The table below lists the defect formation energy and density of states near the Fermi level of 10 point defects in crystals that contain magnesium, all calculated with PBE in VASP.

| crystal | crystal structure | defect | defect formation energy (eV) | DOS within 0.4 eV of the Fermi level (states/eV per atom) |
|---|---|---|---|---|
| Sr3Mg2Zr3 | P-4m2 | Sr vacancy (14-fold site), cell of 31 atoms | 0.393 | 1.295 |
| MgRh | CsCl type | Mg vacancy, cell of 31 atoms | 3.457 | 0.806 |
| MgNi4S8 | R-3m | Ni vacancy (site 2 of 2), cell of 25 atoms | 1.931 | 0.545 |
| Mg2Ni3P | R-3m | P-on-Mg antisite, cell of 24 atoms | 0.922 | 0.508 |
| Mg6Zn2BN | P4/mmm | B vacancy, cell of 39 atoms | -1.585 | 0.355 |
| Mg3Cd | P6_3/mmc | Mg-on-Cd antisite, cell of 24 atoms | 0.486 | 0.344 |
| Mg5Hg3 | P6_3/mcm | Hg vacancy, cell of 31 atoms | 1.081 | 0.341 |
| MgAg2 | C2/m | Ag vacancy (site 3 of 3), cell of 35 atoms | 0.808 | 0.321 |
| Li2MgZnAg4 | R-3m | Mg-on-Li antisite, cell of 32 atoms | 0.082 | 0.292 |
| Mg2CuAgSb2 | R3m | Sb-on-Ag antisite, cell of 24 atoms | 2.057 | 0.260 |

Knowing the density of states near the Fermi level of a crystal in this table tells us little about its defect formation energy. Splitting the table, the mean density of states near the Fermi level is 0.291 states/eV per atom for the 3 crystals that contain silver and 0.599 states/eV per atom for the remaining ones. The defects considered carry no charge, and the energies assume that atoms are exchanged with the pure elements.